## Overview of the calculated electron affinity, minimum direct gap and ionisation energy of films that contain phosphorus

Calculations with HSE06, carried out in Quantum ESPRESSO, provided the electron affinity, minimum direct gap and ionisation energy of the 7 films that contain phosphorus given in the table. Structural relaxation was carried out with r2SCAN before the calculations reported here.

```
crystal         crystal structure    film  electron affinity (eV)  minimum direct gap (eV)  ionisation energy (eV)
BP(110)               zinc blende  14.4 Å                     4.9                    2.191                    6.04
B2PN(11-20)                   R3m   7.2 Å                     4.4                    1.891                    5.55
B6P(0001)                    R-3m   7.9 Å                     3.9                    2.160                    6.04
AlP(10-10)               wurtzite   6.7 Å                     3.7                    3.008                    6.26
Al2PN(11-20)                 P3m1   5.2 Å                     3.6                    2.474                    5.86
CaZn2P2(11-20)              P-3m1   6.0 Å                     3.2                    1.585                    4.63
Sr3P4(010)                   Fdd2   8.6 Å                     1.8                    1.703                    3.50
```

Where the ionisation energy is higher, the minimum direct gap is mostly larger too. Counter to this tendency, the minimum direct gap of B6P(0001) (2.160 eV) is smaller than that of Al2PN(11-20) (2.474 eV), even though the ionisation energy of B6P(0001) is higher (6.04 eV vs 5.86 eV). With 3.008 eV, AlP(10-10) has the largest minimum direct gap of all crystals in the table, whereas the minimum direct gap of CaZn2P2(11-20) is smallest, at 1.585 eV.